## Films that contain selenium: band gap, ionisation energy and surface energy

We calculated the band gap, ionisation energy and surface energy of 11 films that contain selenium with r2SCAN, using the unnamed plane-wave code, and collect the values below.

```
crystal            crystal structure    film  band gap (eV)  ionisation energy (eV)  surface energy (J/m²)
Pb7SeS6(100)                    C2/m   8.6 Å           0.96                   4.782                   0.42
Sn2SeS(11-20)                   R-3m   8.4 Å           1.10                   4.738                   0.09
SnPbSe2(11-20)                  R-3m   8.7 Å           1.18                   4.690                   0.22
HfCu2Se3(110)                   C2/m   3.7 Å           1.29                   5.607                   0.40
CuBSe2(110)                    I-42d   9.3 Å           1.34                   5.256                   0.29
Ag3PSe4(100)                  Pmn2_1   7.8 Å           1.77                   5.654                   0.26
Zn5TeSe2S2(100)                 Imm2   4.0 Å           2.29                   5.387                   0.34
Zn2Cd2SeS3(11-20)                R3m   4.0 Å           2.67                   6.211                   0.36
ZnSe(11-20)                 wurtzite   6.1 Å           2.81                   6.177                   0.41
Zn4SeS3(11-20)                  P3m1   7.7 Å           3.06                   6.337                   0.44
MgSe(11-20)                 wurtzite  10.6 Å           3.50                   6.517                   0.51
```

The table shows a tendency for the surface energy to rise along with the ionisation energy. Ag3PSe4(100) and Pb7SeS6(100) go against this tendency. Ag3PSe4(100) has the higher ionisation energy (5.654 eV against 4.782 eV), yet its surface energy, 0.26 J/m², is lower than that of Pb7SeS6(100), 0.42 J/m². At the top of the surface energy range stands MgSe(11-20) with 0.51 J/m². At the bottom stands Sn2SeS(11-20) with 0.09 J/m².